### Computed minimum direct gaps across crystals that contain selenium

This table gives the minimum direct gaps of 17 crystals that contain selenium as calculated with HSE06@PBE in GPAW. Structural relaxation was not part of these runs. It had been done before, with PBEsol. No calculation enters the mean atomic mass, which follows from the composition given by each formula.

```
crystal              mean atomic mass (u)  minimum direct gap (eV)
ZrHfSe4 (P-4m2)                      97.6                     1.20
K2PdSe2 (Immm)                       68.5                     2.38
Mg2HgTe2Se (Imm2)                    97.2                     1.77
ZrSe2 (Pbcn)                         83.1                     0.94
ZnCdTeSe (Pmm2)                      96.1                     1.35
BaTeSe (Fmmm)                       114.6                     1.86
SnSeS (Cm)                           76.6                     1.11
SrLi4Se2I2 (P4/mmm)                  58.6                     3.09
Mg6Zn2Te7Se (Imm2)                   78.0                     1.15
ZnCd5TeSe5 (Cm)                      95.8                     1.24
YAlSe3 (R-3c)                        70.6                     1.55
Mg3Zn2CdSe6 (P3m1)                   65.8                     2.20
MgSe (NiAs type)                     51.6                     3.46
Ba2SrSeO6 (Fm-3m)                    53.7                     4.55
CaZn2SeS2 (P3m1)                     52.3                     2.66
Rb2SeBr6 (Fm-3m)                     81.0                     3.05
Na5YSe2S2 (P2_1)                     42.6                     3.60
```

In the minimum direct gap column, the top value is found for Ba2SrSeO6 and the bottom value for ZrSe2, 4.55 eV and 0.94 eV respectively. As a rule, where the minimum direct gap is larger, the mean atomic mass is lower. Compare BaTeSe with SnSeS: although BaTeSe has the larger minimum direct gap, 1.86 eV as opposed to 1.11 eV, its mean atomic mass (114.6 u) is higher than that of SnSeS (76.6 u). The tendency is broken by Mg2HgTe2Se and Mg6Zn2Te7Se as well. Here the larger minimum direct gap belongs to Mg2HgTe2Se, 1.77 eV as opposed to 1.15 eV, whereas the mean atomic mass is higher for Mg2HgTe2Se (97.2 u) than for Mg6Zn2Te7Se (78.0 u). Averaged over the 5 crystals that contain tellurium, the minimum direct gap is 1.47 eV, and over the remaining ones it is 2.48 eV.